**Point defects in crystals that contain arsenic, with calculated substitution energy, change in volume per atom and gap between filled and empty levels**

The table below lists substitution energy, change in volume per atom and gap between filled and empty levels for 6 point defects in crystals that contain arsenic, calculated with r2SCAN+D4 in the unnamed code.

| crystal | crystal structure | defect | substitution energy (eV) | change in volume (%) | gap between filled and empty levels (eV) |
|---|---|---|---|---|---|
| ZnInAsSe | R3m | Ga-doped, cell of 28 atoms | 1.26 | 1.29 | 0.000 |
| Al4SbAs2P | P-42m | N-doped, cell of 64 atoms | 0.37 | −1.97 | 0.774 |
| Ag3AsS4 | Pmn2_1 | Se-doped, cell of 32 atoms | 0.24 | 0.72 | 0.928 |
| AlGaBAs3 | P3m1 | Zn-doped, cell of 54 atoms | 0.69 | −0.33 | 0.000 |
| Zn2AsHO5 | P-1 | Si-doped, cell of 36 atoms | −2.45 | −1.72 | 0.070 |
| Ga2CuAsSe2 | I-4m2 | Cl-doped, cell of 30 atoms | 0.95 | 1.41 | 0.000 |

- The data indicate that a lower substitution energy is usually found alongside a larger gap between filled and empty levels.
- One departure from this concerns N-doped Al4SbAs2P and Si-doped Zn2AsHO5. Although the gap between filled and empty levels of N-doped Al4SbAs2P is larger, at 0.774 eV against 0.070 eV, its substitution energy is higher, at 0.37 eV against −2.45 eV.
- Of all entries, Ga-doped ZnInAsSe has the highest substitution energy (1.26 eV) and Si-doped Zn2AsHO5 the lowest (−2.45 eV).

The defects are neutral, and their energies refer to atoms exchanged with the pure elements.